Calculated work function and surface energy (method PBEsol, code unnamed) are tabulated for 12 films with (10-10) faces.

```
crystal          crystal structure    film  work function (eV)  surface energy (J/m²)
PtTe(10-10)              NiAs type   7.3 Å               4.571                    0.5
CuAu2Sn3(10-10)              P-3m1   3.7 Å               4.445                    0.7
CuAuSn2(10-10)               P-3m1   7.3 Å               4.251                    0.9
CdCN2(10-10)                  R-3m   5.1 Å               4.711                    0.9
MgSc2N(10-10)             P6_3/mmc   5.5 Å               3.208                    1.4
NbMoAs2(10-10)               P-3m1   8.6 Å               4.581                    1.6
Pt2Si(10-10)                 P-62m  11.2 Å               5.199                    1.7
Ni2Cu7(10-10)                P-31m   7.5 Å               4.454                    2.2
HfFeGe(10-10)                P-62m   5.6 Å               3.859                    2.6
Ti2CN(10-10)                  R-3m   3.5 Å               3.288                    3.0
CrFe2(10-10)                 P-3m1  10.3 Å               4.526                    3.3
Ru(10-10)                      hcp  11.6 Å               4.934                    3.4
```

Ru(10-10) has the highest surface energy in the table (3.4 J/m²), and PtTe(10-10) has the lowest surface energy (0.5 J/m²). There is no clear relation between surface energy and work function in this table.